The data cover 6 crystals of space group P4mm that contain silicon. Their density, volume per atom and density of states near the Fermi level were computed in CP2K at the PBEsol level.

```
crystal      density (g/cm³)  volume per atom (Å³)  DOS within 0.2 eV of the Fermi level (states/eV per atom)
Pd3IrSi4                 9.3                13.988                                                        0.2
Pd3PtSi4                 9.1                14.217                                                        0.2
CoNi3Si2Ge2              7.4                12.184                                                        0.2
CoPt3Si2Ge2             12.1                14.481                                                        0.2
CoPd3Si4                 7.6                13.353                                                        0.2
CoPd3Si2Ge2              8.5                14.228                                                        0.2
```

Among these crystals, the volume per atom is largest for CoPt3Si2Ge2 (14.481 Å³). It is smallest for CoNi3Si2Ge2 (12.184 Å³). Crystals with a higher density mostly have a larger volume per atom as well. This is a tendency, and exceptions occur.

Pd3IrSi4 and CoPd3Si2Ge2 form an exception. The density of Pd3IrSi4 is 9.3 g/cm³, against 8.5 g/cm³ for CoPd3Si2Ge2. The volume per atom of Pd3IrSi4 is 13.988 Å³, which is smaller than the 14.228 Å³ of CoPd3Si2Ge2. The density follows from two quantities. These are the mean atomic mass in u and the volume per atom in Å³. Their quotient times 1.6605 gives the density in g/cm³. In the series CoNi3Si2Ge2 12.184 Å³, CoPd3Si2Ge2 14.228 Å³, CoPt3Si2Ge2 14.481 Å³, only one element changes, moving down its group. The volume per atom increases every time.